## Calculated minimum direct gaps for crystals of space group P3m1 that contain germanium

The following minimum direct gaps values were obtained from SIESTA calculations with LDA. The set comprised 6 crystals of space group P3m1 that contain germanium. Structural relaxation had been done separately, with PBE. No calculation was needed for the mean atomic mass, which followed from the formula.

| crystal | minimum direct gap (eV) | mean atomic mass (u) |
|---|---|---|
| Si4GeC5 | 2.822 | 24.5 |
| Zn3GeO4 | 1.105 | 41.6 |
| CaGaGeH | 0.555 | 45.9 |
| SiGe | 0.555 | 50.4 |
| Si5Ge3 | 0.218 | 44.8 |
| Zn5GeO6 | 0.927 | 41.3 |

As a rule, where the mean atomic mass was higher, the minimum direct gap was smaller. The trend did not hold for SiGe compared with Si5Ge3. Although SiGe had the higher mean atomic mass (50.4 u versus 44.8 u), its minimum direct gap (0.555 eV) was larger than that of Si5Ge3 (0.218 eV). The minimum direct gap ranged from 0.218 eV for Si5Ge3 to 2.822 eV for Si4GeC5.